The table below lists the density of states near the Fermi level and defect formation energy of 15 titanium vacancies in crystals that contain nitrogen, as calculated with PBE in CP2K 2026.2.

```
crystal	crystal structure	defect	DOS within 0.4 eV of the Fermi level (states/eV per atom)	defect formation energy (eV)
HfTiN2	Cmmm	Ti vacancy (site 1 of 2), cell of 23 atoms	0.33	2.336
ZrTiN2	P4/mmm	Ti vacancy, cell of 31 atoms	0.41	2.647
HfTi4N5	I4/m	Ti vacancy, cell of 29 atoms	0.35	2.725
TiNb2CN2	P-3m1	Ti vacancy, cell of 23 atoms	0.34	2.878
TiNbN2	P-6m2	Ti vacancy, cell of 35 atoms	0.37	2.905
Hf2TiN3	P-3m1	Ti vacancy, cell of 47 atoms	0.32	3.097
HfTi2N3	P-3m1	Ti vacancy, cell of 23 atoms	0.34	3.166
HfTi6N7	C2/m	Ti vacancy (site 2 of 3), cell of 27 atoms	0.35	3.231
HfTi3CN3	P4/mmm	Ti vacancy (next to 6 N), cell of 31 atoms	0.34	3.245
TiWN	P3m1	Ti vacancy, cell of 26 atoms	0.49	3.280
Zr2HfTiN2	Amm2	Ti vacancy, cell of 23 atoms	0.60	3.412
HfTiN	Pmn2_1	Ti vacancy, cell of 23 atoms	0.58	3.652
HfTi4C2N3	Cm	Ti vacancy (site 1 of 4), cell of 29 atoms	0.25	4.893
Ti3CN2	P-3m1	Ti vacancy (next to 3 C and 3 N), cell of 23 atoms	0.25	5.367
Ti2CN	P4/mmm	Ti vacancy (next to 4 C and 2 N), cell of 31 atoms	0.29	6.441
```

For the crystals listed here, the density of states near the Fermi level and the defect formation energy appear to be unrelated. The defects are neutral, and their energies refer to atoms exchanged with the pure elements.